The following table lists 8 crystals of space group P2_1/c that contain oxygen together with their band gap and density, values that were obtained from r2SCAN calculations carried out in VASP.

```
crystal    band gap (eV)  density (g/cm³)
HfSiO4              3.67             7.56
HfGeO4              3.31             8.06
TiRuO4              0.00             5.63
HfSnO4              3.33             8.13
IrRuO4              0.00            10.26
Ag3O4               0.00             7.04
Na2TaSbO6           3.63             6.42
Ba2TaBiO6           0.00             8.02
```

- The band gap offers little guidance as to the density here, since the two show no clear connection across the table.
- Taken as a group, the 3 crystals that contain hafnium show a mean band gap of 3.44 eV, compared with 0.73 eV for the others.
- Along HfSiO4 3.67 eV, HfGeO4 3.31 eV, HfSnO4 3.33 eV, where the changing element moves down its group, the band gap goes up at some steps and down at others.